The band gaps of crystals of space group R32 that contain oxygen

We calculated the band gaps for 8 crystals of space group R32 that contain oxygen with PBE in CP2K 2026.2. The results are given in the table. Unlike the other columns, the mean atomic mass was not calculated but taken from the chemical formula.

```
crystal,band gap (eV),mean atomic mass (u)
BaSc2SnO6,1.278,44.19
Sc2TiBiO6,0.000,44.28
SrZrTi2O6,0.000,37.06
SrAl2PbO6,0.000,44.48
LuAl2FeO6,0.963,38.08
BaAl2SnO6,0.383,40.60
CeSc2PbO6,0.566,53.32
VCrO3,0.000,30.19
```

Comparing the columns for mean atomic mass and band gap revealed no clear tendency in either direction. A useful comparison was that of BaSc2SnO6 with SrAl2PbO6. Their mean atomic masses of 44.19 u and 44.48 u were almost equal, while their band gaps of 1.278 eV and 0.000 eV were not.